**Notes on surface energy and mean nearest-neighbour distance of films with (11-20) faces**

This table holds the surface energy and mean nearest-neighbour distance of 10 films with (11-20) faces, calculated with WC in SIESTA 5.4.2.

| crystal | crystal structure | film | surface energy (J/m²) | mean nearest-neighbour distance (Å) |
|---|---|---|---|---|
| MgZn2N2(11-20) | P-3m1 | 5.0 Å | 2.2 | 2.055 |
| AlInSbN(11-20) | P3m1 | 7.8 Å | 0.3 | 2.123 |
| Zn2TeS(11-20) | R3m | 4.0 Å | 0.3 | 2.362 |
| In2SbAs(11-20) | R3m | 4.4 Å | 0.4 | 2.671 |
| CuBi(11-20) | NiAs type | 6.6 Å | 0.9 | 2.675 |
| MgGeSb2(11-20) | P3m1 | 6.6 Å | 0.3 | 2.681 |
| Ge4SnTe4S(11-20) | R3m | 4.2 Å | 0.3 | 2.708 |
| SnPbSeS(11-20) | R3m | 10.5 Å | 0.5 | 2.724 |
| AgInTe2(11-20) | R3m | 7.0 Å | 0.3 | 2.752 |
| LuScBiSb(11-20) | R3m | 8.6 Å | 1.1 | 2.907 |

The surface energy and the mean nearest-neighbour distance do not appear to be related in any clear way here.